Calculations with PBEsol in VASP 6.6.1 give the lattice parameter c, volume per atom and magnetocrystalline anisotropy per volume of the 7 crystals of space group P-62m listed below.

```
crystal   c (Å)  volume per atom (Å³)  magnetic anisotropy per volume, positive for an easy axis (MJ/m³)
Fe6Si2B   2.879                 10.40                                                                0.3
Fe6SiGe2  2.939                 11.74                                                               -0.3
Fe6Ge2B   2.945                 11.00                                                                0.1
Fe6SiSn2  3.069                 13.43                                                               -1.0
FeNiP     3.366                 10.55                                                               -1.0
FeNiAs    3.492                 11.92                                                               -0.6
FeNiSb    3.900                 14.53                                                               -1.7
```

In general, the lattice parameter c is smaller where the magnetocrystalline anisotropy per volume is higher, though not in every case. Compare FeNiAs with Fe6SiSn2: a higher magnetocrystalline anisotropy per volume for FeNiAs (-0.6 MJ/m³ against -1.0 MJ/m³) comes with a larger lattice parameter c (3.492 Å against 3.069 Å).